## Calculated outward shift of the neighbours and maximum shift of a host atom of selenium vacancies

This table gives calculated values of the outward shift of the neighbours and maximum shift of a host atom for 8 selenium vacancies. The calculations were carried out with PET-OMat-S+D3(BJ) in UPET.

| crystal | crystal structure | defect | mean outward shift of neighbours (Å) | max. shift of a host atom (Å) |
|---|---|---|---|---|
| W2Se3S | P3m1 | Se vacancy (site 1 of 3), cell of 23 atoms | -0.056 | 0.1 |
| GaInSe2 | P-6m2 | Se vacancy (next to 3 In), cell of 31 atoms | -0.287 | 0.3 |
| GaSe | P6_3mc | Se vacancy (site 3 of 4), cell of 47 atoms | -0.348 | 0.4 |
| Bi4Te2Se | R-3m | Se vacancy, cell of 27 atoms | -0.134 | 0.2 |
| Ga8Se7S | P3m1 | Se vacancy (site 3 of 7), cell of 47 atoms | -0.356 | 0.4 |
| MgCd5Se6 | P3m1 | Se vacancy (site 3 of 6), cell of 47 atoms | -0.311 | 0.8 |
| MoSe2 | P6_3/mmc | Se vacancy, cell of 23 atoms | -0.016 | 0.0 |
| ZnCd3Se2S2 | P3m1 | Se vacancy (next to 4 Cd), cell of 31 atoms | -0.297 | 0.6 |

The maximum shift of a host atom ranges from 0.0 Å for the Se vacancy in MoSe2 to 0.8 Å for the Se vacancy in MgCd5Se6. As a rule, though not without exceptions, the crystals whose maximum shift of a host atom is larger are those whose outward shift of the neighbours is smaller. Not every pair follows this rule. With 0.8 Å against 0.4 Å, the Se vacancy in MgCd5Se6 has a larger maximum shift of a host atom than the Se vacancy in Ga8Se7S, but its outward shift of the neighbours is larger: -0.311 Å compared with -0.356 Å.